## Crystals that contain cadmium: effective electron mass and minimum direct gap

This table covers 6 crystals that contain cadmium. Its columns give the effective electron mass and minimum direct gap. The numbers come from LDA (VWN) calculations run in FLEUR. The structures used here were not relaxed with the same method. They were relaxed beforehand with PBE. The column with the mean atomic mass needs no calculation. You can get it from the formula alone.

| crystal | structure | electron mass (mₑ) | mean atomic mass (u) | minimum direct gap (eV) |
|---|---|---|---|---|
| La2CdP2Te | P-6m2 | 0.63 | 96.63 | 1.399 |
| MgCd2WO6 | I4/m | 0.32 | 52.90 | 1.589 |
| CdTe | zinc blende | 0.03 | 120.00 | 0.322 |
| LiCdF3 | cubic perovskite | 0.48 | 35.27 | 4.064 |
| Cd3SnSe2S2 | P3m1 | 0.19 | 84.75 | 0.669 |
| Li6CdO4 | P4_2/nmc | 0.54 | 19.82 | 2.674 |

A pattern appears when we sort by minimum direct gap. As the minimum direct gap becomes larger, the mean atomic mass mostly becomes lower. Some crystals may break the pattern. Be careful with this trend. For La2CdP2Te, the minimum direct gap is 1.399 eV and the mean atomic mass is 96.63 u. For Cd3SnSe2S2, the minimum direct gap is 0.669 eV and the mean atomic mass is 84.75 u. Here the larger minimum direct gap comes with a mean atomic mass that is higher. Let us start with the minimum direct gap. LiCdF3 has the largest minimum direct gap in the table, at 4.064 eV. CdTe has the smallest, at 0.322 eV.